This brief covers 17 films with (10-10) faces. Their mean nearest-neighbour distance, surface energy and work function, as listed in the table, were calculated with PBEsol in VASP.

\begin{tabular}{lrrrrr}
\hline
crystal & crystal structure & film & mean nearest-neighbour distance (Å) & surface energy (J/m²) & work function (eV) \\
\hline
LiC6(10-10) & P6/mmm & 7.5 Å & 1.49 & 4.1 & 5.6 \\
Ta5NbN6(10-10) & P-62m & 4.5 Å & 2.00 & 3.6 & 4.6 \\
IrRu(10-10) & P-3m1 & 7.0 Å & 2.59 & 3.1 & 5.3 \\
MoB2(10-10) & P6\_3/mmc & 10.1 Å & 1.90 & 3.1 & 4.5 \\
Tc(10-10) & hcp & 7.1 Å & 2.63 & 2.9 & 4.6 \\
VMoN2(10-10) & P-3m1 & 7.2 Å & 2.01 & 2.4 & 4.5 \\
NiRuSi(10-10) & P-62m & 17.3 Å & 2.40 & 2.3 & 5.1 \\
TiMoN2(10-10) & P-3m1 & 4.9 Å & 2.03 & 2.1 & 4.4 \\
CoPd(10-10) & R-3m & 5.3 Å & 2.45 & 2.0 & 4.8 \\
AuPt(10-10) & R-3m & 4.9 Å & 2.65 & 1.6 & 5.8 \\
CrFeSb2(10-10) & P-3m1 & 13.6 Å & 2.56 & 1.3 & 4.6 \\
Mg10CdPb(10-10) & P-62m & 9.5 Å & 2.97 & 0.7 & 3.6 \\
PtTe2(10-10) & CdI2 type & 10.5 Å & 2.64 & 0.7 & 4.9 \\
Mg2Pb(10-10) & CdI2 type & 8.8 Å & 3.07 & 0.6 & 3.8 \\
CuAuSb2(10-10) & P-3m1 & 14.8 Å & 2.64 & 0.5 & 4.4 \\
PdTe2(10-10) & CdI2 type & 10.5 Å & 2.64 & 0.5 & 4.9 \\
In(10-10) & hcp & 5.8 Å & 3.14 & 0.4 & 4.1 \\
\hline
\end{tabular}

Among the crystals listed, In(10-10) has the largest mean nearest-neighbour distance (3.14 Å) and LiC6(10-10) the smallest (1.49 Å). Crystals with a larger mean nearest-neighbour distance tend to have a lower surface energy. The tendency does not hold for IrRu(10-10) compared with TiMoN2(10-10). Although the mean nearest-neighbour distance of IrRu(10-10) is larger, 2.59 Å as opposed to 2.03 Å, its surface energy of 3.1 J/m² is higher than the 2.1 J/m² of TiMoN2(10-10).